Calculated values of band gaps for crystals that contain silicon

We calculated the band gaps of 13 crystals that contain silicon with HSE06, running VASP 6.6.1, and the values are set out in the table below. Relaxation of the crystal structures had been carried out earlier, with PBEsol. The mean atomic mass was derived from the formula of each crystal rather than from the calculations.

```
crystal       structure  mean atomic mass (u)  band gap (eV)
Li8SiGeO8          Amm2                    16           6.53
Si2AsP3O14           P1                    22           5.83
Si5GeN8             I-4                    23           5.21
TiSi2C3           I-4m2                    23           1.64
Sc2TiSiO7            Cm                    25           5.88
Mg2SiSnO6            R3                    29           5.34
Mg2Zn2SiGeO8       Imm2                    29           4.44
SnSiO4             Cmmm                    35           4.02
CdSiN2              R3m                    42           0.56
Si2Ge             I-4m2                    43           1.13
ZrHfSiSnO8         Pmmm                    45           3.42
BaSi2         CdI2 type                    64           0.00
Si5Ge4Sn3          P3m1                    66           0.00
```

In most cases, a crystal with a larger band gap than another had a lower mean atomic mass. An exception was found in Mg2SiSnO6 and TiSi2C3. Although the band gap was larger for Mg2SiSnO6 (5.34 eV) than for TiSi2C3 (1.64 eV), the mean atomic mass of Mg2SiSnO6 was higher: 29 u against 23 u.